# Crystals that contain zirconium: calculated birefringence and elastic constant C12

I ran PBEsol calculations in VASP for 10 crystals that contain zirconium, and the table below gives the birefringence and elastic constant C12 that came out of them.

```
crystal     structure  birefringence, extraordinary less ordinary index  C12 (GPa)
ZrHfSiGeO8        I-4                                            -0.040     192.09
ZrHfO4           R-3m                                             0.002     162.12
Zr5SiN8         F-43m                                             0.000     158.90
ZrCdO3            R32                                            -0.065     149.31
MgZrTlIr        F-43m                                             0.000     132.53
MgZrB2O6          R-3                                            -0.143     101.78
ZrGeO4          I-4m2                                             0.021     100.07
BaZrO3         I4/mcm                                             0.002      93.29
Ba2ZrPbO6       Fm-3m                                             0.000      80.68
Sr6ZrO8         Fm-3m                                             0.000      51.11
```

Between the elastic constant C12 and the birefringence I can see no clear relation in this table. With an elastic constant C12 of 101.78 GPa, MgZrB2O6 is almost level with ZrGeO4 at 100.07 GPa, but the birefringence is -0.143 for MgZrB2O6 and 0.021 for ZrGeO4.

Whether all of these crystals can be made is not something these calculations can tell, and some of them exist only on paper so far.